All values below come from PET-OMat-S calculations in UPET and give the Debye temperature and volume per atom of 12 crystals that contain silicon.

| crystal | structure | elastic Debye temperature (K) | volume per atom (Å³) |
|---|---|---|---|
| NbSi3C4 | Cmmm | 764.08 | 9.36 |
| Al3Co8Si5 | P1 | 605.49 | 11.25 |
| Zr2SiN4 | Imma | 560.59 | 11.99 |
| WMoSi4 | Cmmm | 615.43 | 13.63 |
| W3Mo2Si10 | C2/m | 603.19 | 13.63 |
| CoNi4PdSi12 | Cmmm | 404.58 | 13.64 |
| ZrV3Si4 | Pm | 555.58 | 14.39 |
| MoSiGe | Cmcm | 581.29 | 14.44 |
| Co3Mo3Si2Sn2 | Pm | 353.15 | 15.50 |
| Zr3VRuMoSi3 | Pm | 454.06 | 16.43 |
| ZrNbSi2 | Pmmm | 394.18 | 17.07 |
| MgCdSi2P4 | I-4 | 408.62 | 21.42 |

Sorting by volume per atom roughly reverses the order by Debye temperature: the larger the volume per atom, the lower the Debye temperature, on the whole. Not every pair follows the rule. The volume per atom of MgCdSi2P4 is larger than that of Co3Mo3Si2Sn2, 21.42 Å³ against 15.50 Å³, yet its Debye temperature, 408.62 K, is higher than that of Co3Mo3Si2Sn2, 353.15 K.

A further exception involves MoSiGe and CoNi4PdSi12. Of the two, MoSiGe has the larger volume per atom (14.44 Å³ versus 13.64 Å³) and yet the higher Debye temperature (581.29 K versus 404.58 K). Compare W3Mo2Si10 and CoNi4PdSi12. Their volumes per atom nearly match at 13.63 Å³ and 13.64 Å³, while their Debye temperatures stand clearly apart at 603.19 K and 404.58 K.